## Calculated densities of states near the Fermi level for crystals that contain nitrogen

We look at 10 crystals that contain nitrogen in this table. The densities of states near the Fermi level were calculated with PW91, using GPAW 26.7.0. We did not relax the structures with the same method. That step was done with PBEsol. No calculation is behind the mean atomic mass. You can read it off the formula.

| crystal | structure | mean atomic mass (u) | DOS within 0.2 eV of the Fermi level (states/eV per atom) |
|---|---|---|---|
| AlIn2Sb2N | Cm | 85.7 | 0.128 |
| AlW2N | P6_3/mmc | 102.2 | 0.502 |
| Ta2NbN3 | P-62m | 82.8 | 0.125 |
| Ga4PN3 | P3m1 | 44.0 | 0.054 |
| ScN | rock salt | 29.5 | 0.021 |
| AlGaAsN | P3m1 | 46.4 | 0.101 |
| Zr4Al2CN | P-3m1 | 55.6 | 0.368 |
| ZrMoN2 | P-3m1 | 53.8 | 0.317 |
| HfTi2C2N | P-3m1 | 52.0 | 0.242 |
| Ti2TaC2N | P-3m1 | 52.5 | 0.354 |

- AlW2N has the highest density of states near the Fermi level in the table, at 0.502 states/eV per atom. ScN has the lowest density of states near the Fermi level, at 0.021 states/eV per atom.
- Crystals with a higher density of states near the Fermi level tend to have a higher mean atomic mass as well.
- The tendency does not always hold. For Ti2TaC2N the density of states near the Fermi level is 0.354 states/eV per atom, for AlIn2Sb2N it is 0.128 states/eV per atom. The mean atomic mass of Ti2TaC2N is 52.5 u, which is lower than the 85.7 u of AlIn2Sb2N.

A calculated crystal is not always a real one. Calculations of this kind do not show whether all of these can be made, and some exist only on paper.